For 13 crystals that contain copper, we calculated the minimum optical phonon frequency, volume per atom and maximum zone-centre phonon frequency without LO shift with PET-MAD-S 1.6, running UPET 0.3.1. Here is what came out. The mean atomic mass is given by the formula of each crystal and is not an output of the calculations.

| crystal | mean atomic mass (u) | min. optical phonon at Γ (cm⁻¹) | volume per atom (Å³) | max. phonon at Γ, no LO shift (cm⁻¹) |
|---|---|---|---|---|
| CuAu3Bi4 (P2/m) | 186.30 | 28.65 | 24.7 | 152.0 |
| CuAg5Sn2 (Pmm2) | 105.04 | 47.13 | 18.1 | 160.3 |
| Cu2AgSn (Pmmn) | 88.42 | 71.06 | 15.7 | 186.9 |
| Cu2ICl (P3m1) | 72.36 | 31.51 | 23.3 | 237.3 |
| AlCu2Ag (P3m1) | 65.49 | 42.33 | 13.6 | 278.1 |
| Al4CuPt (Cmmm) | 61.09 | -103.13 | 16.6 | 377.0 |
| NaHfCuN2 (P-4m2) | 58.61 | 76.72 | 15.5 | 529.9 |
| Zn2InCuS4 (I-42m) | 54.67 | 77.10 | 20.4 | 327.6 |
| GaCuSi (P4/nmm) | 53.78 | -70.26 | 15.6 | 316.6 |
| GaCuPCl (R3m) | 49.92 | 43.60 | 20.2 | 397.7 |
| BeCuAs (P6_3/mmc) | 49.16 | -150.26 | 14.5 | 584.8 |
| TiAl2Cu (P-6m2) | 41.34 | 123.62 | 14.7 | 329.6 |
| BaAlCuH6 (F-43m) | 25.99 | 59.47 | 11.7 | 1248.2 |

TiAl2Cu comes out on top for minimum optical phonon frequency with 123.62 cm⁻¹, while BeCuAs sits at the bottom with -150.26 cm⁻¹. As far as this table goes, the minimum optical phonon frequency and the mean atomic mass look unrelated. A quick reading guide for the phonon table: negative values mark imaginary frequencies. Where one appears, the structure is not stable in this form.